**Computed work function and mean nearest-neighbour distance across films that contain titanium**

Calculations with PBE, carried out in the unnamed plane-wave code, give the work function and mean nearest-neighbour distance of the 11 films that contain titanium listed below.

<table>
<tr><th>crystal</th><th>crystal structure</th><th>film</th><th>work function (eV)</th><th>mean nearest-neighbour distance (Å)</th></tr>
<tr><td>TiVO4(100)</td><td>I-4m2</td><td>3.8 Å</td><td>4.74</td><td>1.8136</td></tr>
<tr><td>Ti2N(001)</td><td>rutile</td><td>4.6 Å</td><td>3.47</td><td>1.9652</td></tr>
<tr><td>Ti2CN(110)</td><td>P4/mmm</td><td>6.4 Å</td><td>3.50</td><td>2.0938</td></tr>
<tr><td>TiNbInC(11-20)</td><td>P-6m2</td><td>6.3 Å</td><td>3.61</td><td>2.2967</td></tr>
<tr><td>TiS(10-10)</td><td>NiAs type</td><td>11.3 Å</td><td>3.96</td><td>2.4203</td></tr>
<tr><td>TiNiCu2(001)</td><td>–</td><td>12 Å, Ni at the surface</td><td>4.63</td><td>2.4731</td></tr>
<tr><td>ZrTiSi3Ge(100)</td><td>C2</td><td>4.4 Å</td><td>4.02</td><td>2.5060</td></tr>
<tr><td>TiCo(110)</td><td>CsCl type</td><td>12.7 Å</td><td>4.11</td><td>2.5163</td></tr>
<tr><td>TiW2(100)</td><td>C2/m</td><td>3.9 Å</td><td>3.87</td><td>2.5531</td></tr>
<tr><td>Hf3TiSi4(100)</td><td>–</td><td>14 Å, Ti at the surface</td><td>3.10</td><td>2.5582</td></tr>
<tr><td>TiAl4(11-20)</td><td>R-3m</td><td>5.9 Å</td><td>3.92</td><td>2.7374</td></tr>
</table>

With 2.7374 Å, TiAl4(11-20) shows the largest mean nearest-neighbour distance of the set, whereas TiVO4(100), at 1.8136 Å, shows the smallest mean nearest-neighbour distance. No clear relation between work function and mean nearest-neighbour distance appears in this table.